Calculated effective electron mass, effective hole mass and band gap of crystals that contain zinc

Listed below are the effective electron mass, effective hole mass and band gap of 6 crystals that contain zinc, as calculated in VASP with r2SCAN-L. The calculations were performed on crystal structures that had first been relaxed with HSE06.

| crystal | structure | electron mass (mₑ) | hole mass (mₑ) | band gap (eV) |
|---|---|---|---|---|
| ZnGeP2 | P-4m2 | 0.180 | 0.187 | 0.4 |
| ZnInAsSe | R3m | 0.050 | 0.113 | 0.4 |
| Zn3SiGe2P6 | C2 | 0.202 | 0.237 | 0.6 |
| Zn2GaAgS4 | Ama2 | 0.170 | 0.513 | 0.6 |
| Zn3Si2GeP6 | C2 | 0.226 | 0.277 | 0.8 |
| ZnSiP2 | P-4m2 | 0.402 | 0.307 | 1.0 |

Among the 3 crystals that contain silicon, the band gap averages 0.8 eV, whereas the remaining crystals average 0.5 eV. A tendency can be observed for the band gap to be larger in crystals whose effective electron mass is larger, though not without exceptions. ZnGeP2 departs from this tendency: its effective electron mass is larger than that of Zn2GaAgS4 (0.180 mₑ against 0.170 mₑ), yet its band gap is smaller (0.4 eV against 0.6 eV).